**Table of c/a ratio, density and band gap for crystals that contain phosphorus**

We calculated the c/a ratio, density and band gap of 9 crystals that contain phosphorus with PBE in the unnamed code, and the table summarizes the results.

| crystal | c/a | density (g/cm³) | band gap (eV) |
|---|---|---|---|
| NbP (I4_1md) | 3.414 | 6.4 | 0.00 |
| BP (P6_422) | 2.133 | 3.2 | 0.00 |
| ZnSiP2 (chalcopyrite) | 1.945 | 3.3 | 1.36 |
| Ba3P2 (P-3m1) | 1.552 | 4.2 | 0.99 |
| BP (P4_2/mnm) | 0.576 | 2.8 | 0.47 |
| ZnGeP2 (chalcopyrite) | 1.972 | 4.0 | 1.14 |
| ZnSnP2 (chalcopyrite) | 2.005 | 4.4 | 0.68 |
| MoP (P-6m2) | 0.986 | 7.2 | 0.00 |
| AlP (P6_422) | 2.257 | 2.6 | 0.95 |

The c/a ratio and the band gap do not appear to be related in any clear way for these crystals. The series ZnSiP2 1.945, ZnGeP2 1.972, ZnSnP2 2.005 replaces one element by the next one down its group each time. The c/a ratio goes up at each step.